Calculated maximum zone-centre phonon frequency without LO shift, formation energy and elastic constant C11 for 13 crystals of space group P6_3mc. Method: PBEsol. Code: VASP.

\begin{tabular}{lrrr}
\hline
crystal & max. phonon at Γ, no LO shift (cm⁻¹) & formation energy (eV/atom) & C11 (GPa) \\
\hline
Sc2SeSO & 420.49 & -2.344 & 182.1 \\
CaAlPO & 779.25 & -1.962 & 154.8 \\
CaAlAsO & 771.63 & -1.887 & 141.0 \\
CaAlSbO & 755.72 & -1.641 & 111.9 \\
CaAlBiO & 748.54 & -1.514 & 100.9 \\
CaAuAs & 223.51 & -0.886 & 161.1 \\
AlInCO & 788.58 & -0.668 & 296.2 \\
KSnAs & 216.13 & -0.392 & 57.2 \\
Zn2CdTe3 & 196.92 & -0.369 & 72.1 \\
NaCdP & 278.15 & -0.241 & 98.6 \\
TaAlC2 & 800.44 & 0.030 & 302.3 \\
SiSn & 346.76 & 0.146 & 118.2 \\
VAlC2 & 839.45 & 0.160 & 292.3 \\
\hline
\end{tabular}

Maximum zone-centre phonon frequency without LO shift and elastic constant C11 tend to rise together here. There are exceptions. CaAlSbO is an exception with respect to CaAuAs. Its maximum zone-centre phonon frequency without LO shift is higher (755.72 cm⁻¹ against 223.51 cm⁻¹), but its elastic constant C11 is lower (111.9 GPa against 161.1 GPa). Group trend for elastic constant C11: CaAlPO 154.8 GPa, CaAlAsO 141.0 GPa, CaAlSbO 111.9 GPa, CaAlBiO 100.9 GPa. It falls at every step.